We calculate the minimum direct gaps of 9 crystals that contain caesium with PBE, using FLEUR, and collect the values in the table below. The crystal structures come from a prior relaxation with PBEsol. The calculations do not produce the mean atomic mass. It comes directly from the chemical formula.

```
crystal                    minimum direct gap (eV)  mean atomic mass (u)
CsCaF3 (cubic perovskite)                      7.3                  46.0
Cs2NaInCl6 (Fm-3m)                             3.2                  61.6
CsHgF3 (cubic perovskite)                      2.8                  78.1
CsH (rock salt)                                2.3                  67.0
Cs2PtCl6 (Fm-3m)                               2.0                  74.8
CsCu2I3 (Cmcm)                                 2.0                 106.8
CsRbTeI6 (F-43m)                               1.6                 123.0
Cs2Ge2Br3Cl3 (Cm)                              0.8                  75.7
CsGeI3 (R3m)                                   0.4                 117.2
```

CsGeI3 marks the lower end of the minimum direct gap values with 0.4 eV, and CsCaF3 the upper end with 7.3 eV. The table shows a tendency for the minimum direct gap to decrease as the mean atomic mass increases. The tendency does not hold between CsHgF3 and Cs2PtCl6: the mean atomic mass is 78.1 u for CsHgF3 and 74.8 u for Cs2PtCl6, but the minimum direct gap is 2.8 eV for CsHgF3 and 2.0 eV for Cs2PtCl6, so CsHgF3 has the larger minimum direct gap. CsCu2I3 and Cs2Ge2Br3Cl3 also depart from the tendency: CsCu2I3 has the higher mean atomic mass (106.8 u against 75.7 u), yet its minimum direct gap is larger (2.0 eV against 0.8 eV). Averaged over the 3 crystals that contain iodine, the minimum direct gap is 1.3 eV, compared with 3.1 eV for the rest. Calculations of this kind do not show whether all of these crystals can be made, and some of them exist only on paper.